PBE calculations in VASP 6.6.1 gave the volume per atom and density listed here for 11 crystals of two elements. Unlike the other columns, the mean atomic mass is fixed by the formula.

```
crystal   structure  volume per atom (Å³)  mean atomic mass (u)  density (g/cm³)
AlIr      rock salt                 16.11                   110            11.30
GaTl2        P6/mmm                 28.48                   159             9.30
HfGe3    Cu3Au type                 18.36                    99             8.96
TiNi      CsCl type                 13.64                    53             6.49
In4Sb          Cmmm                 30.70                   116             6.29
Ti2In        P6/mmm                 20.12                    70             5.79
SnH2       I4_1/amd                 14.22                    40             4.70
FeCl           Pmma                 20.30                    46             3.73
Si2P3          R-3m                 17.14                    30             2.89
Be3Al2         Cmmm                 15.71                    16             1.71
Li2Sc        P6/mmm                 19.27                    20             1.69
```

In most pairs of crystals, the one with the higher density also has the higher mean atomic mass. Compare HfGe3 and In4Sb: the density is 8.96 g/cm³ against 6.29 g/cm³, so higher for HfGe3, but the mean atomic mass of HfGe3, 99 u, is lower than the 116 u of In4Sb. Although the atoms of In4Sb are heavier, its volume per atom of 30.70 Å³, against 18.36 Å³ for HfGe3, makes it the less dense of the two. The density is highest for AlIr, at 11.30 g/cm³, and lowest for Li2Sc, at 1.69 g/cm³.